# The densities of states near the Fermi level of crystals that contain yttrium

For 12 crystals that contain yttrium, the densities of states near the Fermi level were calculated with PBE using FLEUR, and the results are collected in the following table. The geometries were taken from an earlier relaxation with r2SCAN. Unlike the other columns, the mean atomic mass does not come from the calculations. It is fixed by the formula of each crystal.

| crystal | DOS within 0.2 eV of the Fermi level (states/eV per atom) | mean atomic mass (u) |
|---|---|---|
| YAg (Cmcm) | 0.888 | 98.39 |
| YIr2 (cubic Laves) | 0.609 | 157.78 |
| Y2SbTe2S (P-3m1) | 0.556 | 97.81 |
| YMgGe (P6_3/mmc) | 0.499 | 61.95 |
| YTiO3 (cubic perovskite) | 0.382 | 36.95 |
| YAl2Si2 (P-3m1) | 0.330 | 39.81 |
| YB2 (P6/mmm) | 0.325 | 36.84 |
| YC6 (Pm-3m) | 0.298 | 23.00 |
| YNbCS (R3m) | 0.274 | 56.47 |
| YScAl2As4 (I4/mmm) | 0.261 | 60.94 |
| LiYGe (P6_3mc) | 0.181 | 56.16 |
| YB6 (Pm-3m) | 0.122 | 21.97 |

The mean atomic mass and the density of states near the Fermi level broadly rise together. Where the mean atomic mass is higher, the density of states near the Fermi level is usually higher too. Comparing YScAl2As4 with YTiO3 shows a departure from the tendency: YScAl2As4 has the higher mean atomic mass (60.94 u versus 36.95 u) but the lower density of states near the Fermi level (0.261 states/eV per atom versus 0.382 states/eV per atom). A further exception is found in LiYGe and YB2. With 56.16 u, LiYGe has a higher mean atomic mass than YB2, which has 36.84 u, but the density of states near the Fermi level of LiYGe, 0.181 states/eV per atom, is lower than the 0.325 states/eV per atom of YB2. Comparing YAg with Y2SbTe2S is instructive here: their mean atomic mass differs only slightly, 98.39 u against 97.81 u, while their density of states near the Fermi level is clearly different, 0.888 states/eV per atom against 0.556 states/eV per atom. Among all entries, the highest density of states near the Fermi level is found for YAg and the lowest density of states near the Fermi level for YB6, with values of 0.888 states/eV per atom and 0.122 states/eV per atom respectively.